Below are 8 films with (110) faces with their ionisation energy and band gap. All values were calculated with PBE using GPAW. All structures were relaxed with LDA before these calculations.

```
crystal        crystal structure                    film  ionisation energy (eV)  band gap (eV)
CsAg2Cl3(110)                  –  8 Å, Ag at the surface                   6.922          0.694
CaF2(110)               fluorite                  20.7 Å                   6.647          5.730
ZrSnS4(110)                 Imma                   7.6 Å                   6.110          0.973
CsTl2Cl3(110)                  –  8 Å, Tl at the surface                   6.042          2.339
CdO(110)             zinc blende                   3.5 Å                   5.642          0.954
MgO(110)             zinc blende                   6.4 Å                   5.548          2.989
CsCl(110)              CsCl type                  11.2 Å                   5.428          4.535
Sn(110)                  diamond        11.8 Å, H-capped                   4.441          0.475
```

CsAg2Cl3(110) has the highest ionisation energy (6.922 eV), while Sn(110) has the lowest ionisation energy (4.441 eV). In this table the ionisation energy and the band gap show no clear relation.